## Table of substitution energy, change in volume per atom and distance to the site's neighbours: nitrogen-doped crystals

Calculated with SevenNet-l3i5 in SevenNet, the substitution energy, change in volume per atom and distance to the site's neighbours of 9 nitrogen-doped crystals are collected in the table below.

| crystal | crystal structure | defect | substitution energy (eV) | change in volume (%) | mean distance to neighbours (Å) |
|---|---|---|---|---|---|
| MgAl2O4 | R3m | N-doped, cell of 28 atoms | 6.1 | 0.9 | 2.018 |
| SrCaO2 | R-3m | N-doped, cell of 28 atoms | 5.4 | 1.1 | 2.557 |
| Ta2O5 | Cmmm | N-doped, cell of 28 atoms | 5.1 | 0.4 | 1.965 |
| ZrTiPb2O6 | P4mm | N-doped, cell of 40 atoms | 4.5 | -0.2 | 2.038 |
| SnSiO4 | Cmmm | N-doped, cell of 24 atoms | 4.4 | 0.7 | 1.759 |
| Mg2ZnCdO4 | P3m1 | N-doped, cell of 32 atoms | 4.0 | -0.2 | 2.041 |
| WMoB4 | R3m | N-doped, cell of 24 atoms | 2.2 | -0.3 | 1.777 |
| SiC | wurtzite | N-doped, +1.5% biaxial strain in the (0001) plane, cell of 36 atoms | -0.8 | 0.0 | 1.927 |
| Si3SnC4 | P3m1 | N-doped, cell of 32 atoms | -1.8 | -0.5 | 2.053 |

- In most pairs, the crystal with the higher substitution energy also has the larger change in volume per atom.
- Compare N-doped ZrTiPb2O6 with N-doped SiC: the substitution energy is 4.5 eV against -0.8 eV, while the change in volume per atom is -0.2 % against 0.0 %, so N-doped ZrTiPb2O6 has the smaller change in volume per atom despite the higher substitution energy.
- A mean change in volume per atom of 0.5 % holds for the 6 crystals that contain oxygen. The remaining ones average -0.3 %.

The defects are neutral. Their energies refer to atoms exchanged with the pure elements.